Calculated density, elastic constant C12 and Debye temperature of crystals of space group I4mm

This table gives the density, elastic constant C12 and Debye temperature for 10 crystals of space group I4mm. The values come from calculations with PBEsol, done in VASP.

```json
[
  {"crystal": "YCdPt", "density (g/cm³)": 10.749, "C12 (GPa)": 93, "elastic Debye temperature (K)": 217},
  {"crystal": "BaGa3Pt", "density (g/cm³)": 8.457, "C12 (GPa)": 36, "elastic Debye temperature (K)": 230},
  {"crystal": "BaCa3Sb2O", "density (g/cm³)": 4.448, "C12 (GPa)": 30, "elastic Debye temperature (K)": 265},
  {"crystal": "ZrHfN2O", "density (g/cm³)": 6.029, "C12 (GPa)": 139, "elastic Debye temperature (K)": 340},
  {"crystal": "AlCoAg", "density (g/cm³)": 8.011, "C12 (GPa)": 107, "elastic Debye temperature (K)": 397},
  {"crystal": "TiWGe", "density (g/cm³)": 11.091, "C12 (GPa)": 147, "elastic Debye temperature (K)": 409},
  {"crystal": "FeCoNi", "density (g/cm³)": 9.019, "C12 (GPa)": 116, "elastic Debye temperature (K)": 453},
  {"crystal": "Nb2V2Si4As3P", "density (g/cm³)": 6.175, "C12 (GPa)": 48, "elastic Debye temperature (K)": 569},
  {"crystal": "ZrHf2CN2", "density (g/cm³)": 11.459, "C12 (GPa)": 196, "elastic Debye temperature (K)": 587},
  {"crystal": "TaNbVC3", "density (g/cm³)": 9.621, "C12 (GPa)": 245, "elastic Debye temperature (K)": 716}
]
```

At the top of the range in Debye temperature stands TaNbVC3, with 716 K. At the bottom stands YCdPt, with 217 K. In most cases, a higher Debye temperature goes with a higher elastic constant C12. Compare Nb2V2Si4As3P with ZrHfN2O. The Debye temperature is higher for Nb2V2Si4As3P (569 K) than for ZrHfN2O (340 K). Still, the elastic constant C12 of Nb2V2Si4As3P is lower, at 48 GPa against 139 GPa.